Calculated minimum direct gap and density for crystals of space group Cm

For 9 crystals of space group Cm, the table gives the minimum direct gap and density as calculated with PBEsol in GPAW 26.7.0. Only the formula is needed for the mean atomic mass, so it does not depend on the calculations.

```
crystal      minimum direct gap (eV)  mean atomic mass (u)  density (g/cm³)
Al4As3P                        1.687                    45              3.4
Al5InAs6                       1.454                    58              4.1
Mg2Sn2SeS3                     1.001                    58              4.5
K3Na3Li6As4                    0.746                    33              2.1
NaLiAs2Se4                     0.573                    62              4.6
ZnCd3Se3S                      0.570                    84              5.4
B2SbAs                         0.568                    55              5.8
Bi4Te3S3                       0.471                   131              7.5
Ge2BiSbS5                      0.230                    71              5.1
```

Looking at the minimum direct gap column, the largest value belongs to Al4As3P (1.687 eV) and the smallest to Ge2BiSbS5 (0.230 eV). On the whole, the minimum direct gap is smaller where the density is higher. The tendency does not hold for Al5InAs6 and K3Na3Li6As4: Al5InAs6 has the higher density, 4.1 g/cm³ against 2.1 g/cm³, but a larger minimum direct gap, 1.454 eV against 0.746 eV. A second exception involves B2SbAs and Ge2BiSbS5. B2SbAs has the higher density (5.8 g/cm³ against 5.1 g/cm³), yet its minimum direct gap of 0.568 eV is larger than the 0.230 eV found for Ge2BiSbS5. The 4 crystals that contain sulfur have a mean minimum direct gap of 0.568 eV. For the others, the mean is 1.006 eV.

These results say nothing about whether every crystal listed can actually be made. Some are known only on paper.